Calculated density, volume per atom and formation energy of crystals of space group Pmn2_1

The table below lists the density, volume per atom and formation energy of 11 crystals of space group Pmn2_1, calculated with MACE-MPA-0 in MACE. The mean atomic mass in the table is not a calculated result but follows directly from the chemical formula.

```
crystal,mean atomic mass (u),density (g/cm³),volume per atom (Å³),formation energy (eV/atom)
Cs2InAuCl6,79.03,3.921,33.47,-1.3578
GaInP2,61.62,4.310,23.74,-0.3120
AlInSbAs,84.62,4.852,28.96,-0.2229
CdTe4S,109.14,5.519,32.84,-0.0210
Fe3NiB4,33.68,7.132,7.84,-0.3258
NiRuSiGe,65.12,7.857,13.76,-0.4422
AlCuRu2,73.17,9.059,13.41,-0.1286
ZrPtGe2,107.89,9.709,18.45,-0.5517
Pt2SiGe,122.72,12.770,15.96,-0.5862
Co2W2BAs,95.21,13.520,11.69,-0.2156
CoPtW2P2,113.94,14.083,13.44,-0.2352
```

Of all entries, Cs2InAuCl6 shows the largest volume per atom and Fe3NiB4 the smallest, with values of 33.47 Å³ and 7.84 Å³. A crystal with a higher density usually has a smaller volume per atom, with some exceptions. The comparison of Pt2SiGe with Fe3NiB4 departs from the trend: the density is 12.770 g/cm³ for Pt2SiGe and 7.132 g/cm³ for Fe3NiB4, but the volume per atom is 15.96 Å³ and 7.84 Å³, so Pt2SiGe has the larger value. Pt2SiGe takes up more volume per atom than Fe3NiB4, yet it is denser. Its atoms are heavier on average, at 122.72 u against 33.68 u, and this accounts for the difference. The mean volume per atom is 28.72 Å³ among the 3 crystals that contain indium and 15.92 Å³ among the others.